Given below are net spin moments per atom of 18 crystals that contain oxygen, as calculated with revTPSS using VASP. Prior to these calculations, all structures had been relaxed with PBE. Mean atomic masses are taken from the formulas, not from the calculations.

```
crystal             mean atomic mass (u)  net moment per atom (μB)
NiO (rock salt)                     37.3                      0.99
TiFeO3 (Cmcm)                       30.3                      0.80
MnFeS2O8 (C2/m)                     25.2                      0.75
CuCrO2 (R-3m)                       36.9                      0.75
FeRuBi2O6 (Cm)                      67.1                      0.58
AlFeBi2O6 (Amm2)                    59.7                      0.50
VO2 (P4_2/mnm)                      27.6                      0.33
VPO4 (Cmcm)                         24.3                      0.33
CaRu2SnO6 (R32)                     45.7                      0.25
Ba2RuSnO6 (P4/mmm)                  59.0                      0.21
TiVO4 (Imm2)                        27.1                      0.17
TiVO4 (I-4m2)                       27.1                      0.17
TiVO4 (P2_1/c)                      27.1                      0.17
HfTiV2O8 (Pm)                       38.0                      0.17
Ti3VO8 (Immm)                       26.9                      0.08
GaFeO3 (R-3)                        34.7                      0.00
MnSiCO (Cm)                         27.8                      0.00
LaFe2BiO6 (R3)                      55.6                      0.00
```

The net spin moment per atom and the mean atomic mass vary independently of each other in this set, as far as can be seen.